The table lists the bulk modulus, elastic constant C13 and maximum zone-centre phonon frequency without LO shift of 16 crystals that contain oxygen, calculated with PET-OMat-S in UPET.

| crystal | bulk modulus (GPa) | C13 (GPa) | max. phonon at Γ, no LO shift (cm⁻¹) |
|---|---|---|---|
| Re2MoO9 (P4/mmm) | 222.8 | 49.8 | 746.5 |
| MoSnO4 (I4_1md) | 193.9 | 145.3 | 694.3 |
| BaHfAl2O6 (P4/mmm) | 187.5 | 108.5 | 857.9 |
| Zn2Ni3O5 (R-3m) | 180.8 | 124.6 | 527.6 |
| SrRuNO2 (P4/mmm) | 168.2 | 93.0 | 567.8 |
| ZnO (rock salt) | 160.2 | 107.5 | 211.4 |
| VPb2AsO6 (P4/mmm) | 154.6 | 103.5 | 492.6 |
| Sr2TaFeO6 (P4/mmm) | 151.8 | 81.9 | 749.0 |
| K2WSnO6 (P4/mmm) | 135.7 | 58.7 | 781.8 |
| MgO (wurtzite) | 110.8 | 85.9 | 516.2 |
| Ba2InAsO6 (P4/mmm) | 110.7 | 60.6 | 690.6 |
| Ba2InPO6 (P4/mmm) | 106.4 | 60.5 | 999.1 |
| Li8TaO6 (R-3) | 101.4 | 62.2 | 676.5 |
| SrZnO2 (P4/mmm) | 97.5 | 25.5 | 458.3 |
| TiCuSn2O6 (R3) | 89.6 | 39.8 | 644.3 |
| Sr3Mn2O8 (R-3m) | 78.3 | 55.3 | 842.8 |

The bulk modulus ranges from 78.3 GPa for Sr3Mn2O8 to 222.8 GPa for Re2MoO9. As a tendency, the elastic constant C13 increases with the bulk modulus. An exception appears when Re2MoO9 is compared with MgO. With a bulk modulus of 222.8 GPa against 110.8 GPa, Re2MoO9 has the higher bulk modulus, while its elastic constant C13 (49.8 GPa) is lower than that of MgO (85.9 GPa).